# Current results on density and volume per atom for crystals of space group R3m

I have now computed density and volume per atom for 17 crystals of space group R3m with GFN1-xTB, running tblite 0.8.0, and the results are collected in the following table. I list the mean atomic mass for reference. It comes from the chemical formula, not from the calculations.

```
crystal	density (g/cm³)	volume per atom (Å³)	mean atomic mass (u)
Ga3PO7	4.5	11.84	32.01
GaB3As4	5.4	15.48	50.23
Al4GaP5	2.6	21.62	33.25
AlIn2As2P5	4.2	21.96	56.13
AlGaAsP	3.8	22.39	50.65
Al5In2P7	3.0	22.86	41.53
AlInAsP	4.3	23.67	61.92
Si5Ge4Sn	3.8	23.73	54.97
In3BAs4	5.7	23.93	81.87
Ga4SbAsP2	4.6	24.36	67.19
Ga5In2As7	5.4	24.43	78.76
Al4GaBiAs4	4.6	24.62	68.63
In4As3N	5.9	24.64	87.26
Ga3In2As5	5.4	24.84	81.34
Si2Ge5Sn3	5.0	26.01	77.54
Ge3Sn	5.3	26.19	84.15
In7Sb2As5	5.6	29.93	101.56
```

Of the crystals in the table, In4As3N has the highest density (5.9 g/cm³) and Al4GaP5 the lowest density (2.6 g/cm³). Broadly, a crystal with a higher density also has a higher mean atomic mass in these results. I note an exception in GaB3As4 compared with Ga4SbAsP2: its density is higher (5.4 g/cm³ versus 4.6 g/cm³), while its mean atomic mass is lower (50.23 u versus 67.19 u). Ga4SbAsP2 is less dense than GaB3As4 even though its atoms are heavier. The reason is that they take up more room: the volume per atom is 24.36 Å³ against 15.48 Å³. Since density is the mean atomic mass divided by the volume per atom, this accounts for the difference. Another exception comes from Ga3PO7 and AlGaAsP. Although Ga3PO7 has the higher density of the two (4.5 g/cm³ versus 3.8 g/cm³), its mean atomic mass (32.01 u) is lower than that of AlGaAsP (50.65 u). Density is the mean atomic mass divided by the volume per atom. The atoms of AlGaAsP are heavier than those of Ga3PO7, but its volume per atom is 22.39 Å³ against 11.84 Å³, and this is why AlGaAsP ends up the less dense of the two. Although GaB3As4 (5.4 g/cm³) and Ge3Sn (5.3 g/cm³) are nearly equal in density, they differ clearly in mean atomic mass, with 50.23 u and 84.15 u respectively.